The density, formation energy and mean nearest-neighbour distance below were calculated for 20 crystals that contain vanadium with r2SCAN, using GPAW 26.7.0. Mean atomic masses come from the formulas, not from the calculations.

```
crystal       structure  density (g/cm³)  mean atomic mass (u)  formation energy (eV/atom)  mean nearest-neighbour distance (Å)
V3BiSb             R-3m              8.7                 96.71                     -0.0369                                 2.69
V3Cu         Cu3Au type              6.9                 54.09                      0.1366                                 2.64
V7Ir             I4/mmm              8.5                 68.60                     -0.3021                                 2.57
ZrTiV4Si12           P2              4.6                 37.77                     -0.4351                                 2.50
Ti2VMoSi8          C222              4.8                 38.94                     -0.4686                                 2.50
V4GaS8            F-43m              3.8                 40.77                     -1.1632                                 2.30
VCu3S4            P-43m              3.9                 46.23                     -0.7333                                 2.24
Ta3VC4            Pm-3m             12.4                 80.23                     -0.6599                                 2.20
Ta2VC3            P-3m1             11.9                 74.81                     -0.6486                                 2.18
Ti3V3Al2C4        P-3m1              4.7                 33.20                     -0.7777                                 2.17
NbVC2             Fd-3m              6.9                 41.97                     -0.5919                                 2.14
VWN2               Pmm2             11.6                 65.70                     -0.8082                                 2.12
NbV3C4             Cmmm              6.4                 36.72                     -0.5561                                 2.10
VN            rock salt              6.2                 32.47                     -1.0981                                 2.06
Ta2Nb2VMoN6         P-6              9.8                 64.89                     -1.1007                                 2.06
VWB2               Amm2             11.0                 64.10                     -0.6858                                 2.05
VWC              Pna2_1             11.7                 82.26                     -0.3851                                 2.03
ZrVF6             Fm-3m              3.1                 32.02                     -3.6654                                 2.02
VWO5               I4mm              4.5                 44.97                     -2.2158                                 1.82
TaVFe2O8           Amm2              5.2                 39.30                     -2.2003                                 1.80
```

Formation energy and mean nearest-neighbour distance mostly rise together: a higher formation energy usually means a larger mean nearest-neighbour distance. Not all crystals follow this. VWC has a higher formation energy than V4GaS8 (-0.3851 eV/atom against -1.1632 eV/atom) but a smaller mean nearest-neighbour distance (2.03 Å against 2.30 Å).